Films that contain nickel and their mean nearest-neighbour distance and work function

The calculations used PBEsol in VASP 6.6.1 and cover 7 films that contain nickel. For each, the table gives the mean nearest-neighbour distance and work function.

```
crystal	crystal structure	film	mean nearest-neighbour distance (Å)	work function (eV)
NiRu(110)	P4/mmm	5.4 Å	2.5066	4.946
NiRuGe2(110)	P4/mmm	8.6 Å	2.5005	4.678
TiAl2Ni3(11-20)	P-3m1	6.1 Å	2.4427	4.642
NiCuSb2(11-20)	P-3m1	14.2 Å	2.5247	4.622
NiPdGe2(010)	P2_1/m	5.2 Å	2.3399	4.509
CaLaNi4Si4(100)	–	8 Å, Ca at the surface	2.3845	4.120
FeNiB(010)	Ima2	10.0 Å	2.0424	4.043
```

NiCuSb2(11-20) shows the largest mean nearest-neighbour distance, 2.5247 Å. At the other end, FeNiB(010) has the smallest mean nearest-neighbour distance, 2.0424 Å. The work function mostly increases with the mean nearest-neighbour distance, so a larger mean nearest-neighbour distance usually means a larger work function. NiCuSb2(11-20) and NiRuGe2(110) run against this tendency. NiCuSb2(11-20) has the larger mean nearest-neighbour distance of the two (2.5247 Å against 2.5005 Å), yet its work function is smaller (4.622 eV against 4.678 eV).